Calculated band gap and mean nearest-neighbour distance for films with (11-20) faces

For 13 films with (11-20) faces, the band gap and mean nearest-neighbour distance were calculated with r2SCAN+rVV10, using the unnamed plane-wave code, and are collected in the following table.

| crystal | crystal structure | film | band gap (eV) | mean nearest-neighbour distance (Å) |
|---|---|---|---|---|
| CoNiPtSi3(11-20) | R3m | 5.6 Å | 0.0 | 2.27 |
| Co2NiSi6(11-20) | P-3m1 | 3.8 Å | 0.0 | 2.27 |
| InCu2Sb(11-20) | P-6m2 | 6.3 Å | 0.0 | 2.55 |
| LiNiSO(11-20) | P3m1 | 7.5 Å | 0.0 | 1.94 |
| Ta2BP(11-20) | R-3m | 6.7 Å | 0.0 | 2.27 |
| NbN(11-20) | WC type | 11.7 Å | 0.0 | 2.17 |
| ZnMoN2(11-20) | P6_3/mmc | 4.3 Å | 0.3 | 1.89 |
| Al4SbAsP2(11-20) | R3m | 8.0 Å | 1.2 | 2.39 |
| BaMg2As2(11-20) | P-3m1 | 13.4 Å | 1.7 | 2.77 |
| CdPbSeS(11-20) | R3m | 10.4 Å | 1.9 | 2.61 |
| BaNiF6(11-20) | R-3m | 3.7 Å | 2.1 | 1.89 |
| Zn2AsBr(11-20) | R3m | 4.0 Å | 2.8 | 2.36 |
| LiNbO3(11-20) | R3c | 7.7 Å | 3.3 | 1.87 |

For the 3 crystals that contain arsenic, the mean band gap is 1.9 eV. For the remaining ones, it is 0.8 eV. No clear tendency is found when the mean nearest-neighbour distance is compared with the band gap in this set.